# Computed formation energy and lattice parameter a for crystals of space group P4/mmm that contain nitrogen

The formation energy and lattice parameter a in this table came from SevenNet-l3i5 calculations run in SevenNet, one for each of the 14 crystals of space group P4/mmm that contain nitrogen.

<table>
<tr><th>crystal</th><th>formation energy (eV/atom)</th><th>a (Å)</th></tr>
<tr><td>Zn3BN3</td><td>-0.04</td><td>3.0654</td></tr>
<tr><td>NbRuN2</td><td>-0.04</td><td>3.1332</td></tr>
<tr><td>Cr6IrRuN2</td><td>-0.33</td><td>3.8278</td></tr>
<tr><td>NbCrCN</td><td>-0.35</td><td>3.0818</td></tr>
<tr><td>TiMoCN</td><td>-0.71</td><td>3.0582</td></tr>
<tr><td>ScInN2</td><td>-0.79</td><td>3.2560</td></tr>
<tr><td>ZrWN2</td><td>-0.80</td><td>3.1887</td></tr>
<tr><td>TiWN2</td><td>-0.83</td><td>3.0568</td></tr>
<tr><td>Mg3BN3</td><td>-0.87</td><td>3.1155</td></tr>
<tr><td>ScGaN2</td><td>-0.96</td><td>3.1296</td></tr>
<tr><td>TiNbCN</td><td>-1.08</td><td>3.1224</td></tr>
<tr><td>Ca3BN3</td><td>-1.12</td><td>3.5722</td></tr>
<tr><td>ZrVN2</td><td>-1.24</td><td>3.1390</td></tr>
<tr><td>TiNbN2</td><td>-1.34</td><td>3.0890</td></tr>
</table>

The formation energies and lattice parameters a in the table did not line up in any clear way. Looking down the lattice parameter a column, Cr6IrRuN2 came out on top with 3.8278 Å, while TiWN2 was at the other end with 3.0568 Å.